## Point defects in crystals that contain bismuth compared by gap between filled and empty levels, maximum atomic spin moment and defect formation energy

Using GPAW 26.7.0 with PBE+D3(BJ), gap between filled and empty levels, maximum atomic spin moment and defect formation energy were calculated for 6 point defects in crystals that contain bismuth. The table gives the results.

\begin{tabular}{lrrrrr}
\hline
crystal & crystal structure & defect & gap between filled and empty levels (eV) & max. spin moment of an atom (μB) & defect formation energy (eV) \\
\hline
MnBi2Te2Se2 & R-3m & Mn-on-Te antisite, cell of 28 atoms & 0.25 & 4.16 & 2.186 \\
MnBi2Te4 & R-3m & Te vacancy (next to 3 Bi), cell of 27 atoms & 0.03 & 4.08 & 1.518 \\
BiSCl & Pnma & S-on-Cl antisite, cell of 24 atoms & 0.18 & 0.36 & 2.255 \\
BiTeCl & P6\_3mc & Bi interstitial, −1\% biaxial strain in the (0001) plane, cell of 25 atoms & 0.00 & 0.18 & 1.906 \\
PbBi4Te7 & P-3m1 & Pb-on-Te antisite (site 4 of 4), cell of 36 atoms & 0.00 & 0.16 & 1.924 \\
BiSI & Pnma & Bi-on-S antisite, cell of 24 atoms & 0.02 & 0.12 & 2.075 \\
\hline
\end{tabular}

Sorting by maximum atomic spin moment puts the crystals roughly, but not strictly, in order of rising gap between filled and empty levels. Not every pair fits. The Bi interstitial in BiTeCl has 0.18 μB for the maximum atomic spin moment and the Bi-on-S antisite in BiSI has 0.12 μB, but the gap between filled and empty levels of the Bi interstitial in BiTeCl (0.00 eV) is smaller than that of the Bi-on-S antisite in BiSI (0.02 eV).

Similar maximum atomic spin moment, different gap between filled and empty levels: the Mn-on-Te antisite in MnBi2Te2Se2 has 4.16 μB and 0.25 eV, the Te vacancy in MnBi2Te4 has 4.08 μB and 0.03 eV. At 4.16 μB, the maximum atomic spin moment of the Mn-on-Te antisite in MnBi2Te2Se2 is the largest in the set, while the Bi-on-S antisite in BiSI sits at the bottom with 0.12 μB.

Neutral defects only. Atoms are exchanged with the pure elements in computing the energies.